Calculations with LDA in CP2K give the band gaps for the 8 crystals that contain tellurium in the table below. Before these calculations, the structures were relaxed with a different method, PBE. The mean atomic mass is fixed by the composition, so it is given here without any calculation.

| crystal | mean atomic mass (u) | band gap (eV) |
|---|---|---|
| P2Te3 (Pnma) | 89 | 0.26 |
| CdSn2Te2Se (P2_1/m) | 114 | 0.00 |
| MnZnTe2 (Cm) | 94 | 0.98 |
| Cd3PbTe2Se2 (Pm) | 120 | 0.81 |
| Sn2Pb2TeSe3 (Pmmm) | 127 | 0.00 |
| MnCrTe2 (P-3m1) | 91 | 0.00 |
| MnCdTe2 (R3m) | 106 | 0.45 |
| Zr6MnTe2 (P-62m) | 95 | 0.00 |

We find no clear connection between the band gap and the mean atomic mass of these crystals.